Worked example: the elastic constant C13, Young's modulus and Poisson's ratio of crystals of space group P4/mmm that contain palladium

The table below lists the elastic constant C13, Young's modulus and Poisson's ratio of 11 crystals of space group P4/mmm that contain palladium. All values were calculated with EAM in LAMMPS.

```
crystal     C13 (GPa)  Young's modulus (GPa)  Poisson's ratio
FeNi2Pd         127.1                 140.13             0.34
Fe4Ni2PdPt      140.6                 127.35             0.36
CoNi6Pd         144.4                 185.07             0.32
FeCo2Pd         147.8                 146.40             0.35
FeAgPd6         162.0                 133.57             0.38
Fe5Pd4Pt        162.6                 152.29             0.36
FePd3           166.3                 147.90             0.37
Co6PdPt         166.5                 156.11             0.36
Fe8Co7Pd        168.7                 171.43             0.34
FePdPt2         230.0                 202.52             0.37
PdPt            241.1                 177.83             0.39
```

Among these crystals, the elastic constant C13 is highest for PdPt and lowest for FeNi2Pd, with values of 241.1 GPa and 127.1 GPa respectively. In most cases, a crystal whose Young's modulus is higher also has an elastic constant C13 that is higher. The trend does not hold for CoNi6Pd and FePd3. Although the Young's modulus of CoNi6Pd is higher (185.07 GPa compared with 147.90 GPa), its elastic constant C13 of 144.4 GPa is lower than the 166.3 GPa of FePd3. Averaged over the 3 crystals that contain nickel, the elastic constant C13 comes to 137.4 GPa, compared with 180.6 GPa for the others.